For 9 films that contain oxygen, the band gap, surface energy and electron affinity were computed with PBE in CP2K, and the results appear in the table.

| crystal | crystal structure | film | band gap (eV) | surface energy (J/m²) | electron affinity (eV) |
|---|---|---|---|---|---|
| SnO2(010) | Pbcn | 11.7 Å | 0.8 | 1.272 | 6.5 |
| ZrO2(100) | P4_2/mnm | 7.4 Å | 3.5 | 1.094 | 4.1 |
| SiGeO4(001) | P2_1 | 21.4 Å | 2.5 | 1.399 | 5.4 |
| Al2O3(0001) | R-3c | 17.5 Å | 4.9 | 1.582 | 1.8 |
| LiTaO3(0001) | R-3 | 4.8 Å | 4.5 | 0.252 | 2.2 |
| TiO2(101) | rutile | 10.0 Å | 2.1 | 0.892 | 4.7 |
| SiO2(100) | P4_12_12 | 10.2 Å | 2.2 | 1.948 | 4.9 |
| YTaO4(010) | P2_1/c | 7.4 Å | 3.6 | 0.981 | 3.7 |
| Mg3ZnO4(110) | P4/mmm | 8.5 Å | 2.3 | 0.825 | 2.5 |

The electron affinity and the band gap tended to move in opposite directions in this table. The tendency did not hold for ZrO2(100) and Mg3ZnO4(110). Although ZrO2(100) had the larger electron affinity, 4.1 eV against 2.5 eV, its band gap was larger (3.5 eV against 2.3 eV). The comparison of SiGeO4(001) with TiO2(101) turned up a further case. The electron affinity of SiGeO4(001) was larger (5.4 eV versus 4.7 eV), and yet the band gap of SiGeO4(001) was larger (2.5 eV versus 2.1 eV). At one end of the range was Al2O3(0001), with a band gap of 4.9 eV. At the other was SnO2(010), with 0.8 eV.